## Results for crystals of two elements: volume per atom and density

This table collects 12 crystals of two elements. Their volume per atom and density were calculated with VASP 6.6.1 at the PBE level.

\begin{tabular}{lrrr}
\hline
crystal & structure & volume per atom (Å³) & density (g/cm³) \\
\hline
NaSr2 & P6/mmm & 51.62 & 2.1 \\
SbSe5 & R3m & 47.99 & 3.0 \\
SnTe & Cmcm & 33.28 & 6.1 \\
LiSc2 & R-3m & 22.82 & 2.3 \\
LiAl7 & F-43m & 22.40 & 1.8 \\
SnO & P-1 & 18.85 & 5.9 \\
MoS2 & rutile & 18.55 & 4.8 \\
TeF & Fd-3m & 18.53 & 6.6 \\
Cr2W & P6/mmm & 13.57 & 11.7 \\
Ru2C & P4/mmm & 11.69 & 10.1 \\
GaC2 & Pnnm & 11.28 & 4.6 \\
OsH4 & Cmmm & 5.87 & 11.0 \\
\hline
\end{tabular}

On the whole, volume per atom and density move in opposite directions here: a larger volume per atom usually comes with a lower density. The trend does not hold for SbSe5 and LiAl7. SbSe5 has a larger volume per atom than LiAl7 (47.99 Å³ and 22.40 Å³). Its density of 3.0 g/cm³ is still higher than the 1.8 g/cm³ of LiAl7. The atoms in SbSe5 weigh 86.1 u on average and those in LiAl7 weigh 24.5 u. That difference is what makes SbSe5 denser, even with its larger volume per atom. The same happens with SnTe and GaC2. Although SnTe has a larger volume per atom than GaC2 (33.28 Å³ versus 11.28 Å³), its density of 6.1 g/cm³ is higher than that of GaC2, which is 4.6 g/cm³. For SnTe, the mean atomic mass is 123.2 u, compared with 31.2 u for GaC2. This heavier average more than makes up for the larger volume per atom, so SnTe ends up the denser crystal. The largest volume per atom in this set belongs to NaSr2 (51.62 Å³). The smallest belongs to OsH4 (5.87 Å³).